Each row of the table is one of 10 films with (10-10) faces. The columns hold work function and surface energy, and these were computed in GPAW 26.7.0 with LDA.

```
crystal,crystal structure,film,work function (eV),surface energy (J/m²)
WMo2(10-10),CdI2 type,7.6 Å,4.5,3.6
Ru(10-10),hcp,9.3 Å,5.1,3.6
YSc2N3(10-10),P-3m1,5.6 Å,4.0,3.3
TaVC2(10-10),R-3m,3.5 Å,4.3,3.3
MoP(10-10),NiAs type,8.3 Å,5.0,1.9
LiCu2Sn(10-10),P6_3/mmc,7.3 Å,5.0,1.7
WN(10-10),wurtzite,5.0 Å,5.2,1.6
YMgGa(10-10),P-62m,12.3 Å,3.4,1.5
CuSn(10-10),NiAs type,10.6 Å,4.6,1.1
MgAg(10-10),R-3m,4.3 Å,4.0,1.0
```

We find no clear trend connecting work function and surface energy for these crystals. Of all the crystals here, WN(10-10) has the largest work function, with 5.2 eV. The smallest work function is found for YMgGa(10-10), with 3.4 eV.